For 10 crystals that contain antimony the calculated density of states near the Fermi level, formation energy and volume per atom are given below. The calculations used PBE and were run in Quantum ESPRESSO. The mean atomic mass is fixed by the formula and is not an output of the calculations.

| crystal | DOS within 0.2 eV of the Fermi level (states/eV per atom) | formation energy (eV/atom) | volume per atom (Å³) | mean atomic mass (u) |
|---|---|---|---|---|
| Ni3Sb (Pmmn) | 0.782 | -0.1169 | 13.0 | 74 |
| AlNi2Sb (P4mm) | 0.423 | -0.2074 | 15.0 | 67 |
| Al3SbN2 (P3m1) | 0.200 | -0.7208 | 15.7 | 38 |
| Ga3InSbN3 (Pmm2) | 0.130 | -0.0658 | 16.1 | 61 |
| Mn2CoCuSb2 (R3m) | 0.286 | -0.0230 | 17.6 | 79 |
| PdSb (rock salt) | 0.542 | -0.2253 | 21.5 | 114 |
| Ga2SbAsP2 (Imm2) | 0.154 | -0.0857 | 23.8 | 66 |
| AgSb3 (Cu3Au type) | 0.622 | 0.2917 | 25.6 | 118 |
| InSb (CsCl type) | 0.592 | 0.1129 | 27.5 | 118 |
| Sn5Sb (Cm) | 0.519 | 0.0338 | 28.7 | 119 |

Broadly, a higher density of states near the Fermi level comes with a higher mean atomic mass in this table, although the pattern is not strict. The tendency does not hold for Ni3Sb and Sn5Sb. Although Ni3Sb has the higher density of states near the Fermi level, 0.782 states/eV per atom compared with 0.519 states/eV per atom, its mean atomic mass of 74 u is lower than the 119 u of Sn5Sb. The density of states near the Fermi level is highest for Ni3Sb, with 0.782 states/eV per atom, and lowest for Ga3InSbN3, with 0.130 states/eV per atom.

The densities are likely slightly too low, since PBE usually gives volumes slightly larger than measured.